The table below lists the volume per atom, effective electron mass and minimum optical phonon frequency of 15 crystals of space group P-42m, all calculated with PBEsol in VASP.

\begin{tabular}{lrrr}
\hline
crystal & volume per atom (Å³) & electron mass (mₑ) & min. optical phonon at Γ (cm⁻¹) \\
\hline
Al4Bi2SbAs & 28.80 & 0.03 & 42.4 \\
Mg3Cd3P4 & 22.14 & 0.07 & -50.5 \\
Zn4Te2SeS & 24.23 & 0.10 & 62.5 \\
In2CdSe4 & 28.28 & 0.11 & 50.7 \\
YGa2InN4 & 13.84 & 0.17 & 128.2 \\
YAlGa2N4 & 12.61 & 0.21 & 165.4 \\
Cu2HgI4 & 32.11 & 0.22 & 35.5 \\
YAl2InN4 & 13.29 & 0.22 & 135.1 \\
Mg4Te2SeS & 28.51 & 0.22 & 56.0 \\
Al2InBN4 & 10.22 & 0.27 & 206.2 \\
Y2ScAlN4 & 14.87 & 0.34 & 131.2 \\
Li8SO3 & 13.99 & 0.46 & -168.0 \\
ScAlB2N4 & 8.83 & 0.55 & 249.8 \\
Zr3HfO8 & 11.02 & 0.78 & 98.5 \\
ZrHf3O8 & 10.87 & 0.85 & 83.0 \\
\hline
\end{tabular}

At the top end of the minimum optical phonon frequency range sits ScAlB2N4 with 249.8 cm⁻¹, and at the bottom end sits Li8SO3 with -168.0 cm⁻¹. In most cases, the crystals with a higher minimum optical phonon frequency show a smaller volume per atom.

Exceptions exist. For Mg4Te2SeS, the minimum optical phonon frequency is 56.0 cm⁻¹ and the volume per atom 28.51 Å³, for Li8SO3 they are -168.0 cm⁻¹ and 13.99 Å³, so the minimum optical phonon frequency of Mg4Te2SeS is higher while its volume per atom is larger. The same happens with YAl2InN4 and ZrHf3O8: YAl2InN4 has a higher minimum optical phonon frequency than ZrHf3O8 (135.1 cm⁻¹ vs. 83.0 cm⁻¹) but a larger volume per atom (13.29 Å³ vs. 10.87 Å³). A mean minimum optical phonon frequency of 169.3 cm⁻¹ applies to the 6 crystals that contain nitrogen, against 23.3 cm⁻¹ for all other entries. Negative values in the phonon frequency table are imaginary frequencies. Where they appear, the structure is not stable as given.